Table of effective hole mass, volume per atom, effective electron mass and density for crystals that contain sodium

The effective hole mass, volume per atom, effective electron mass and density in this table rest on calculations with PBE in GPAW and cover 15 crystals that contain sodium. The calculations leave open whether all of these crystals can be made, and some of them exist only on paper.

| crystal | hole mass (mₑ) | volume per atom (Å³) | electron mass (mₑ) | density (g/cm³) |
|---|---|---|---|---|
| NaCaIn3P4 (P-43m) | 0.21 | 27.0 | 0.069 | 3.6 |
| NaLiTe (P4/nmm) | 0.47 | 25.4 | 0.205 | 3.4 |
| NaI (CsCl type) | 0.79 | 33.6 | 0.252 | 3.7 |
| Na3Li4AgS4 (P-43m) | 0.82 | 19.4 | 0.294 | 2.4 |
| Ba2NaLiP2 (P-62m) | 0.32 | 27.5 | 0.313 | 3.7 |
| NaAuTe4 (P2/c) | 0.58 | 34.0 | 0.344 | 6.0 |
| NaGaSe2 (I4/mcm) | 0.63 | 23.9 | 0.348 | 4.4 |
| Na2LiBr2Cl (P3m1) | 1.10 | 23.8 | 0.360 | 2.9 |
| NaS (P-62m) | 1.07 | 22.9 | 0.379 | 2.0 |
| Na3AuBr4 (I4/mmm) | 0.56 | 26.7 | 0.393 | 4.6 |
| NaLiH2S2 (Pccm) | 1.27 | 19.4 | 0.441 | 1.4 |
| K4NaCl5 (C2/m) | 1.76 | 30.2 | 0.448 | 2.0 |
| Na2HCl (P4/mbm) | 1.10 | 18.9 | 0.461 | 1.8 |
| Na4BrF3 (Pm-3m) | 1.82 | 17.7 | 0.481 | 2.7 |
| NaLiTaNbO6 (R3) | 2.44 | 11.8 | 1.189 | 5.6 |

The effective hole mass ranges from 0.21 mₑ for NaCaIn3P4 to 2.44 mₑ for NaLiTaNbO6. As a rule, the effective hole mass is larger where the effective electron mass is larger, with some exceptions. One exception involves Na3AuBr4 and Na3Li4AgS4. The effective electron mass of Na3AuBr4 (0.393 mₑ) exceeds that of Na3Li4AgS4 (0.294 mₑ), while its effective hole mass (0.56 mₑ) is smaller than that of Na3Li4AgS4 (0.82 mₑ).